### Computed effective hole mass and band gap for crystals of space group P4/mmm that contain iodine

This table holds calculated effective hole mass and band gap for 15 crystals of space group P4/mmm that contain iodine, obtained with PBEsol in VASP. The mean atomic mass came from the formula, not from the calculations.

```
crystal     mean atomic mass (u)  hole mass (mₑ)  band gap (eV)
RbKIBr                     82.84            1.12           3.99
Cs3I2Br                   122.07            1.02           3.78
RbLiI2                     86.55            0.84           3.17
CaLi4Se2I2                 53.29            0.61           2.32
SrLi4Se2I2                 58.57            0.66           1.99
BaLi4Se2I2                 64.09            0.72           1.35
CsPbI2Br                  134.76            0.12           1.22
CsNaPb2I6                 133.17            0.12           1.22
CsKPb2I6                  134.78            0.12           1.20
Rb2SnPbI6                 125.82            0.06           0.56
CsAgPb2I6                 141.66            0.72           0.55
Rb5PI2                     89.01            1.91           0.53
Na2SnPbI6                 113.33            0.05           0.50
Li2SnPbI6                 110.12            0.05           0.48
Tl2SnPbI6                 149.61            0.04           0.44
```

Of all entries, the band gap was largest for RbKIBr (3.99 eV) and smallest for Tl2SnPbI6 (0.44 eV). Where the effective hole mass was larger, the band gap was usually larger too. This did not hold for Rb5PI2 and CaLi4Se2I2. Rb5PI2 had a larger effective hole mass (1.91 mₑ, against 0.61 mₑ for CaLi4Se2I2), and yet its band gap was smaller: 0.53 eV against 2.32 eV. Along CaLi4Se2I2 2.32 eV, SrLi4Se2I2 1.99 eV, BaLi4Se2I2 1.35 eV, with one element stepping down its group, each step lowered the band gap.